# Table of crystals that contain oxygen with computed minimum optical phonon frequency and minimum direct gap

For 8 crystals that contain oxygen, we calculated minimum optical phonon frequency and minimum direct gap with PBEsol+U as implemented in the unnamed code, and the results are collected below.

| crystal | min. optical phonon at Γ (cm⁻¹) | minimum direct gap (eV) |
|---|---|---|
| RbScO2 (P6_3/mmc) | -108 | 1.14 |
| ZrTiPb2O6 (Pmm2) | 40 | 2.71 |
| AlInCdO4 (R3m) | 69 | 1.12 |
| KLaTi2O6 (P4/mmm) | 82 | 2.44 |
| ScAuO2 (R-3m) | 111 | 1.79 |
| Mg3Zn2CdO6 (P31m) | 112 | 1.56 |
| SrCeO3 (P3m1) | 113 | 2.39 |
| TiO2 (rutile) | 139 | 2.32 |

For the minimum optical phonon frequency, the extremes are TiO2 (139 cm⁻¹) and RbScO2 (-108 cm⁻¹). The minimum optical phonon frequency and the minimum direct gap appear to vary independently across this table. The minimum optical phonon frequency hardly separates Mg3Zn2CdO6 (112 cm⁻¹) from SrCeO3 (113 cm⁻¹), while the minimum direct gap does: 1.56 eV for Mg3Zn2CdO6, 2.39 eV for SrCeO3.

The phonon table uses a common convention, where imaginary frequencies are written with a minus sign. Such a frequency means the structure cannot stay stable in this form.